The formation energy, maximum atomic spin moment and volume per atom of crystals that contain palladium

My calculations with PBE+U in VASP 6.6.1 gave the formation energy, maximum atomic spin moment and volume per atom of the 16 crystals that contain palladium shown in the table. The column with the mean atomic mass only depends on the formula, so it is not a calculated result.

| crystal | structure | formation energy (eV/atom) | max. spin moment of an atom (μB) | volume per atom (Å³) | mean atomic mass (u) |
|---|---|---|---|---|---|
| CrPdAsO4 | C2/c | -1.42 | 3.7 | 16.99 | 42.5 |
| V3Pd2O9 | Cc | -1.77 | 1.0 | 13.48 | 36.4 |
| Gd5In4Pd2 | Pbam | -0.66 | 7.1 | 25.45 | 132.6 |
| Gd6AuPd7 | R-3 | -0.84 | 6.9 | 21.89 | 134.7 |
| EuPdSi3 | Cmmm | -0.47 | 6.7 | 19.40 | 68.5 |
| LiVPdF6 | P-31c | -2.62 | 1.8 | 12.21 | 30.9 |
| Cr3Fe2PdO8 | C2/m | -1.85 | 3.7 | 11.40 | 35.9 |
| MnPd2O4 | I4_1/amd | -1.06 | 4.5 | 12.48 | 47.4 |
| Rb2CrPd3O6 | R-3m | -1.47 | 2.9 | 17.68 | 53.2 |
| MnPdF4 | I4/mcm | -2.17 | 4.7 | 12.75 | 39.6 |
| Gd3Pd6Sb5 | Pmmn | -0.83 | 6.9 | 21.54 | 122.8 |
| RbMnPdF5 | Imma | -2.49 | 4.6 | 17.07 | 42.7 |
| Gd3GaNi2Pd6 | P6_3/mmc | -0.66 | 7.0 | 17.87 | 108.1 |
| BaGd2PdO5 | P4/mbm | -3.02 | 6.8 | 14.64 | 70.9 |
| CsFePdF5 | Imma | -2.36 | 3.8 | 17.72 | 48.8 |
| Eu2AlPd5Si4 | Pmmm | -0.65 | 6.7 | 17.71 | 81.3 |

I found the largest volume per atom for Gd5In4Pd2, at 25.45 Å³, while the smallest belongs to Cr3Fe2PdO8, at 11.40 Å³. In general I found that a higher mean atomic mass goes together with a larger volume per atom, but not in every case. For BaGd2PdO5 and CsFePdF5, the relation is reversed. The mean atomic mass of BaGd2PdO5 is higher (70.9 u against 48.8 u), but its volume per atom is smaller (14.64 Å³ against 17.72 Å³). MnPd2O4 and CrPdAsO4 also do not follow the pattern. With 47.4 u, MnPd2O4 has the higher mean atomic mass of the two (CrPdAsO4 has 42.5 u), but its volume per atom is smaller: 12.48 Å³ for MnPd2O4 and 16.99 Å³ for CrPdAsO4. If I only take the 5 crystals that contain gadolinium, the mean volume per atom is 20.28 Å³. The other crystals give a mean of 15.35 Å³.